Calculated density of states near the Fermi level and density for crystals that contain nickel

The table lists density of states near the Fermi level and density for 10 crystals that contain nickel, calculated at the PBEsol level with GPAW.

```
crystal,structure,DOS within 0.2 eV of the Fermi level (states/eV per atom),density (g/cm³)
NiPtW,Imm2,0.582,17.82
MnCoNiPt,Pmmm,1.102,12.80
NiCu4Ag,Pm,0.394,9.57
CoNi3,Cu3Au type,1.505,9.34
MnFeNi,P3m1,1.281,9.13
Al3CoNiIr,P4mm,0.406,8.84
Al3NiCuPt,P4mm,0.297,8.44
Al4Ni3Pd,P4/mmm,0.388,6.55
CaNiAgP2,I-4m2,0.260,5.57
TiNiSi2,Pmmn,0.334,5.17
```

The density tends to follow the density of states near the Fermi level: a higher density of states near the Fermi level usually comes with a higher density. The tendency does not hold for CoNi3 and NiPtW. With a higher density of states near the Fermi level (1.505 states/eV per atom against 0.582 states/eV per atom), CoNi3 still has a lower density (9.34 g/cm³ against 17.82 g/cm³).

Another counterexample comes from MnFeNi, whose density of states near the Fermi level (1.281 states/eV per atom) is higher than that of NiCu4Ag (0.394 states/eV per atom). Its density, however, is lower, at 9.13 g/cm³ versus 9.57 g/cm³ for NiCu4Ag. For the 3 crystals that contain cobalt, the mean density of states near the Fermi level comes to 1.004 states/eV per atom, while the other crystals give 0.505 states/eV per atom. The density of states near the Fermi level ranges from 0.260 states/eV per atom for CaNiAgP2 to 1.505 states/eV per atom for CoNi3.